# Computed surface energy, mean nearest-neighbour distance and work function in a set of films that contain lithium

Calculations with PBEsol in VASP gave the surface energy, mean nearest-neighbour distance and work function of 10 films that contain lithium, which are collected in the table.

```
crystal	crystal structure	film	surface energy (J/m²)	mean nearest-neighbour distance (Å)	work function (eV)
Li2SnPb(110)	Heusler	9.9 Å	0.532	2.99	3.498
LiAg2Sn(110)	Heusler	9.3 Å	0.728	2.77	4.185
Li2AuSn(110)	F-43m	4.6 Å	0.733	2.69	3.891
LiPd(11-20)	WC type	9.6 Å	1.329	2.58	3.494
LiPd2Ge(110)	Heusler	6.4 Å	1.035	2.52	4.083
Li2GaIr(110)	F-43m	10.5 Å	1.222	2.50	3.896
LiFeAs(100)	P4/nmm	3.7 Å	1.289	2.40	4.145
LiMnAs(100)	P4/nmm	3.8 Å	0.889	2.39	3.428
CaLi4N2(110)	I4_1/amd	6.6 Å	1.646	1.95	3.324
LiCo2AgO4(010)	C2/m	7.1 Å	1.510	1.91	4.277
```

The mean nearest-neighbour distance ranges from 1.91 Å for LiCo2AgO4(010) to 2.99 Å for Li2SnPb(110). A larger mean nearest-neighbour distance mostly goes together with a lower surface energy in this table. LiPd(11-20) and LiMnAs(100) do not follow the tendency. The mean nearest-neighbour distance is 2.58 Å for LiPd(11-20) and 2.39 Å for LiMnAs(100), so larger for LiPd(11-20), while the surface energy of LiPd(11-20) (1.329 J/m²) is higher than that of LiMnAs(100) (0.889 J/m²).